## Formation energy, volume per atom and Fermi velocity of crystals of space group P-3m1

Below are PBE values of formation energy, volume per atom and Fermi velocity for 11 crystals of space group P-3m1, obtained with VASP. Mean atomic masses are taken from the formulas rather than computed.

| crystal | formation energy (eV/atom) | volume per atom (Å³) | mean Fermi velocity (×10⁵ m/s) | mean atomic mass (u) |
|---|---|---|---|---|
| CdAuSn2 | -0.0940 | 26.106 | 8.31 | 136.70 |
| AuPtSn2 | -0.3645 | 22.192 | 7.28 | 157.37 |
| AuRhSn2 | -0.3307 | 21.288 | 7.78 | 134.32 |
| TiMnSb2 | -0.2435 | 21.248 | 3.39 | 86.58 |
| NiRuBi2 | 0.1687 | 20.602 | 4.90 | 144.43 |
| VWAs2 | -0.1811 | 15.788 | 3.50 | 96.16 |
| CoAg | 0.2541 | 14.475 | 4.65 | 83.40 |
| Al3Co | -0.1469 | 14.358 | 4.24 | 34.97 |
| HfTiN2 | -1.4259 | 11.093 | 4.08 | 63.59 |
| HfWN2 | -0.7690 | 11.008 | 4.15 | 97.59 |
| ZrCrN2 | -0.8398 | 10.823 | 3.79 | 42.81 |

Crystals with a larger volume per atom mostly have a higher mean atomic mass as well. One departure: CoAg exceeds HfWN2 in volume per atom (14.475 Å³ against 11.008 Å³), while its mean atomic mass of 83.40 u is lower than the 97.59 u of HfWN2. AuRhSn2 likewise departs from the trend relative to NiRuBi2, combining a larger volume per atom (21.288 Å³ vs. 20.602 Å³) with a lower mean atomic mass (134.32 u vs. 144.43 u). The volume per atom is largest for CdAuSn2, at 26.106 Å³, and smallest for ZrCrN2, at 10.823 Å³.